# Calculated Fermi velocity, density of states near the Fermi level and lattice parameter a of crystals with the Heusler structure

Calculations with MS2 in VASP 6.6.1 supplied the Fermi velocity, density of states near the Fermi level and lattice parameter a of the 16 crystals with the Heusler structure shown in the table.

| crystal | mean Fermi velocity (×10⁵ m/s) | DOS within 0.2 eV of the Fermi level (states/eV per atom) | a (Å) |
|---|---|---|---|
| LiY2Ru | 4.476 | 0.6 | 6.9289 |
| Ta2RuRe | 4.711 | 0.6 | 6.3075 |
| ZrCdCu2 | 5.716 | 0.3 | 6.3123 |
| ZrCu2Hg | 5.815 | 0.3 | 6.3038 |
| ScPt2Sn | 6.676 | 0.5 | 6.5326 |
| LiGa2Ru | 7.160 | 0.4 | 5.9693 |
| ZrAlCu2 | 7.309 | 0.3 | 6.1760 |
| ScInPt2 | 7.803 | 0.4 | 6.5188 |
| NiCu2Sn | 7.863 | 0.4 | 5.9458 |
| Li2MgSn | 8.181 | 0.2 | 6.6273 |
| Li2MgPb | 8.678 | 0.3 | 6.7649 |
| LiIn2Ir | 9.072 | 0.4 | 6.4354 |
| Li2MgCd | 9.923 | 0.3 | 6.6186 |
| Li2MgIn | 10.113 | 0.3 | 6.6508 |
| Li2MgHg | 10.155 | 0.3 | 6.5167 |
| LiIn2Pt | 11.761 | 0.2 | 6.4943 |

In these crystals, the Fermi velocity and the lattice parameter a do not appear to be related in any clear way. Of the entries, 4 contain copper. Their lattice parameter a averages 6.1845 Å, against 6.5304 Å for the others.